## Table of lattice parameter a and band gap for crystals of space group P31m that contain arsenic

Below, the lattice parameter a and band gap are listed for 13 crystals of space group P31m that contain arsenic. These values were obtained from calculations with PBEsol in GPAW 26.7.0.

| crystal | a (Å) | band gap (eV) |
|---|---|---|
| Al3Ga2BAs6 | 6.75 | 0.6 |
| Al6As2PN3 | 6.07 | 0.0 |
| Al2Ga3InAs6 | 7.02 | 0.4 |
| Al5GaAs6 | 6.95 | 1.3 |
| Ca6As3Br2Cl | 7.51 | 1.7 |
| Sr3Zn6Sb3As2P | 7.46 | 0.0 |
| Al6Sb3As2P | 7.18 | 0.3 |
| Ga5BAs6 | 6.75 | 0.4 |
| Al3GaB2As6 | 6.53 | 0.5 |
| Ga5InAs6 | 7.02 | 0.2 |
| AlGa5As6 | 6.95 | 0.6 |
| Al6SbAs3P2 | 6.95 | 1.6 |
| Al6AsP2N3 | 6.04 | 0.0 |

The lattice parameter a ranges from 6.04 Å for Al6AsP2N3 to 7.51 Å for Ca6As3Br2Cl. When the crystals are compared by lattice parameter a and by band gap, no clear connection between the two is found. With PBEsol, band gaps are usually found to be smaller than the measured values.